What follows is a table of 10 crystals of space group P4/mmm, each given with its minimum direct gap, volume per atom, effective electron mass and density. None of these figures was measured: they come from calculations with TPSS, carried out in VASP 6.6.1.

| crystal | minimum direct gap (eV) | volume per atom (Å³) | electron mass (mₑ) | density (g/cm³) |
|---|---|---|---|---|
| LaLuAl2O6 | 3.732 | 10.214 | 0.477 | 7.541 |
| ScAlBi2O6 | 1.073 | 11.998 | 0.163 | 8.109 |
| Ca2TiPbO6 | 1.542 | 13.506 | 0.215 | 5.302 |
| Sr2TiPbO6 | 1.020 | 13.912 | 0.199 | 6.282 |
| Ca2HfPbO6 | 1.572 | 14.414 | 0.224 | 6.473 |
| Cs2CaV4O12 | 2.493 | 18.206 | 2.324 | 3.368 |
| BaSrF4 | 7.108 | 18.530 | 0.553 | 4.495 |
| BaSrH4 | 1.490 | 18.829 | 0.528 | 3.366 |
| Cs2BaV4O12 | 2.737 | 20.321 | 2.596 | 3.436 |
| CaPbTe2 | 1.142 | 33.973 | 0.138 | 6.140 |

- Broadly speaking, effective electron mass and minimum direct gap increase together in this table.
- One departure from the rule concerns Sr2TiPbO6 and CaPbTe2. Although Sr2TiPbO6 has the larger effective electron mass (0.199 mₑ, compared with 0.138 mₑ), its minimum direct gap of 1.020 eV is smaller than the 1.142 eV of CaPbTe2.
- Cs2CaV4O12 and LaLuAl2O6 form another exception: Cs2CaV4O12 has the larger effective electron mass (2.324 mₑ against 0.477 mₑ), yet its minimum direct gap of 2.493 eV is smaller than the 3.732 eV of LaLuAl2O6.
- For the 3 members of the table that contain barium, the mean minimum direct gap comes to 3.778 eV. The other crystals reach a mean of 1.796 eV.
- The spread in minimum direct gap is bounded by Sr2TiPbO6, at 1.020 eV, and BaSrF4, at 7.108 eV.